Computed net spin moment per atom, density of states near the Fermi level and degree of spin polarisation near the Fermi level for crystals that contain cobalt

Using GPAW at the PBE level, I obtained the net spin moment per atom, density of states near the Fermi level and degree of spin polarisation near the Fermi level of 8 crystals that contain cobalt, as listed below. Before these calculations, I relaxed the crystal structures with PBEsol.

| crystal | structure | net moment per atom (μB) | DOS within 0.2 eV of the Fermi level (states/eV per atom) | degree of spin polarisation (%) |
|---|---|---|---|---|
| Fe3CoNi3 | Cm | 1.581 | 0.973 | 58 |
| Fe5CoCuPt | P4/mmm | 1.862 | 0.842 | 42 |
| Fe6CoNi | Amm2 | 2.169 | 0.916 | 41 |
| Co6NiRu | Pm | 1.263 | 1.321 | 38 |
| TiTaAl3Co | Amm2 | 0.130 | 0.722 | 22 |
| Co2IrMo | P4/mmm | 0.150 | 0.886 | 11 |
| Co3Ir3W2 | Amm2 | 0.176 | 0.651 | 1 |
| Al4CoCu2Ir | P4mm | 0.068 | 0.287 | 0 |

The density of states near the Fermi level is highest for Co6NiRu, with 1.321 states/eV per atom, and lowest for Al4CoCu2Ir, with 0.287 states/eV per atom. Crystals with a higher degree of spin polarisation near the Fermi level mostly have a higher density of states near the Fermi level as well.

Not every pair follows this. For Fe5CoCuPt the degree of spin polarisation near the Fermi level is 42 % and for Co6NiRu it is 38 %, so Fe5CoCuPt has the higher degree of spin polarisation near the Fermi level, yet the density of states near the Fermi level of Fe5CoCuPt, 0.842 states/eV per atom, is lower than that of Co6NiRu, 1.321 states/eV per atom. Split into two groups, the table gives a mean density of states near the Fermi level of 1.070 states/eV per atom for the 3 crystals that contain nickel and 0.678 states/eV per atom for all others.